# Computed mean nearest-neighbour distance, density of states near the Fermi level and work function for films with (100) faces

We used CP2K 2026.2 with PBE to calculate the mean nearest-neighbour distance, density of states near the Fermi level and work function of 10 films with (100) faces. The table shows the values.

| crystal | crystal structure | film | mean nearest-neighbour distance (Å) | DOS within 0.2 eV of the Fermi level (states/eV per atom) | work function (eV) |
|---|---|---|---|---|---|
| Ag3Sn(100) | Pmmn | 7.3 Å | 2.99 | 0.33 | 4.356 |
| PtSi(100) | Pnma | 8.4 Å | 2.41 | 0.36 | 4.987 |
| Ni4Si3Ge(100) | – | 10 Å, Ge at the surface | 2.31 | 0.43 | 4.749 |
| WMoSi4(100) | – | 8 Å, Si at the surface | 2.54 | 0.52 | 4.533 |
| WSi2(100) | I4/mmm | 8.1 Å | 2.56 | 0.58 | 5.035 |
| CoNiSi2(100) | P2_1 | 4.4 Å | 2.29 | 0.62 | 4.731 |
| ZrNiSi2(100) | Pmn2_1 | 5.8 Å | 2.45 | 0.65 | 4.272 |
| LiNi2AgP2(100) | – | 8 Å, Ag at the surface | 2.32 | 0.68 | 5.015 |
| TaNbN(100) | P4/nmm | 7.8 Å | 2.13 | 0.76 | 3.625 |
| Cu2Pd5(100) | C2/m | 10.9 Å | 2.64 | 1.39 | 4.906 |

Across the table, the mean nearest-neighbour distance does not predict the work function in any clear way.